The table lists 6 crystals that contain phosphorus with their band gap and bulk modulus. All values were calculated with PBE in VASP 6.6.1.

| crystal | structure | band gap (eV) | bulk modulus (GPa) |
|---|---|---|---|
| La4P3N | Pm-3m | 0.0 | 77.1 |
| AlIn2Sb2P | P3m1 | 0.0 | 46.2 |
| Lu2PN | P4/mmm | 0.0 | 110.9 |
| AlGa3SbAs2P | Cm | 0.2 | 60.4 |
| Na3P | P6_3/mmc | 0.4 | 25.1 |
| Li3P | P6/mmm | 1.0 | 29.3 |

Crystals with a larger band gap mostly have a lower bulk modulus. This is a tendency, and exceptions occur. AlGa3SbAs2P and AlIn2Sb2P go against this tendency. AlGa3SbAs2P has the larger band gap of the two (0.2 eV against 0.0 eV). Yet its bulk modulus is higher (60.4 GPa against 46.2 GPa).